### Crystals with the zinc-blende structure that contain tellurium and their calculated density and lattice parameter a

The following table summarizes the density and lattice parameter a of 6 crystals with the zinc-blende structure that contain tellurium, as calculated with VASP 6.6.1 at the r2SCAN level. The mean atomic mass in the table is not a result of the calculations but follows directly from the chemical formula.

| crystal | mean atomic mass (u) | density (g/cm³) | a (Å) |
|---|---|---|---|
| BeTe | 68.31 | 5.0 | 5.666 |
| TiTe | 87.73 | 4.8 | 6.226 |
| CdTe | 120.00 | 5.6 | 6.561 |
| PtTe | 161.34 | 10.0 | 5.976 |
| HgTe | 164.09 | 7.7 | 6.576 |
| BiTe | 168.29 | 6.0 | 7.207 |

The smallest lattice parameter a is obtained for BeTe, with 5.666 Å, and the largest for BiTe, with 7.207 Å. A larger lattice parameter a is generally accompanied by a higher mean atomic mass, although the trend is not strict. Contrary to this tendency, TiTe has a larger lattice parameter a than PtTe (6.226 Å against 5.976 Å), while its mean atomic mass is lower (87.73 u against 161.34 u). A similar lattice parameter a does not imply a similar mean atomic mass, as shown by CdTe (6.561 Å, 120.00 u) and HgTe (6.576 Å, 164.09 u).